This table covers 15 crystals that contain germanium. It gives their elastic constant C11, maximum zone-centre phonon frequency without LO shift, elastic constant C33 and longitudinal speed of sound, calculated with PET-OMAD-S. The program was UPET.

```
crystal            C11 (GPa)  max. phonon at Γ, no LO shift (cm⁻¹)  C33 (GPa)  longitudinal speed of sound (km/s)
Zr2TaGe2 (P4/mbm)        246                                 274.2      182.2                                 5.0
Ge5C (I-4m2)             155                                 517.7      136.5                                 5.2
Nb2Ge3C5 (R3m)           309                                 706.5      327.3                                 6.9
Si9Ge (I-4)              143                                 498.9      133.6                                 7.5
ZrGeO4 (I-4m2)           300                                 710.9      250.9                                 7.0
ZrSiGe4N8 (R3m)          428                                 944.5      454.3                                 8.1
Si3Ge3N8 (P3)            340                                 960.9      375.3                                 8.9
HfGeSe (P4/nmm)          184                                 212.3      193.1                                 4.5
MgCu2GeSe4 (I-4)          79                                 289.2       82.9                                 4.3
GePb4C3 (P-4m2)          112                                 489.4       93.1                                 3.5
Ge4TeS3 (R-3m)           110                                 243.2       90.0                                 4.7
CaGe2Sn (P4/mmm)          76                                 215.5       88.5                                 3.9
Ge7Pb3 (R3m)              76                                 248.3       86.0                                 3.3
GeSn3C2 (I-4m2)          145                                 545.7      137.8                                 4.9
CaGe2 (R-3m)             101                                 224.1      111.1                                 4.9
```

- As a rule, the maximum zone-centre phonon frequency without LO shift is higher where the longitudinal speed of sound is higher. The rule is not strict.
- Compare CaGe2 and GePb4C3. The longitudinal speed of sound of CaGe2 is higher: 4.9 km/s against 3.5 km/s. But its maximum zone-centre phonon frequency without LO shift is lower: 224.1 cm⁻¹ against 489.4 cm⁻¹.
- Split the table. The 3 crystals that contain silicon average 801.4 cm⁻¹ in maximum zone-centre phonon frequency without LO shift. The others average 389.8 cm⁻¹.
- The maximum zone-centre phonon frequency without LO shift ranges from 212.3 cm⁻¹ for HfGeSe to 960.9 cm⁻¹ for Si3Ge3N8.